# Crystals of space group R3m compared by elastic constant C33, bulk modulus and Debye temperature

Below are calculated values of elastic constant C33, bulk modulus and Debye temperature for 12 crystals of space group R3m. The calculations used PET-MAD-S 1.6 in UPET.

```
crystal     C33 (GPa)  bulk modulus (GPa)  elastic Debye temperature (K)
Sc2AlInN4      451.17                 212                            740
Cu2PBr         124.53                  59                            213
VWCS           324.98                 175                            396
Si4Ge4SnC      180.80                  81                            377
Sr2AgPt         38.85                  35                            158
ScAl2GaN4      562.74                 238                            883
CdHgTeSe        63.26                  42                            143
Zn2Cd2HgS5     118.78                  63                            231
NbAuGeC        246.59                 123                            191
VAlGe2         109.05                  65                            186
HfMoSiN        338.88                 189                            393
TiWCN          435.80                 262                            552
```

Sorting by elastic constant C33 roughly sorts by bulk modulus in the same direction. The match is not exact. Cu2PBr and VAlGe2 do not fit the tendency. The elastic constant C33 is 124.53 GPa for Cu2PBr and 109.05 GPa for VAlGe2. The bulk modulus is 59 GPa for Cu2PBr and 65 GPa for VAlGe2, so the bulk modulus of Cu2PBr is lower. Split the table into the 4 crystals that contain nitrogen and the rest. The mean elastic constant C33 is 447.15 GPa for the first group and 150.86 GPa for the second.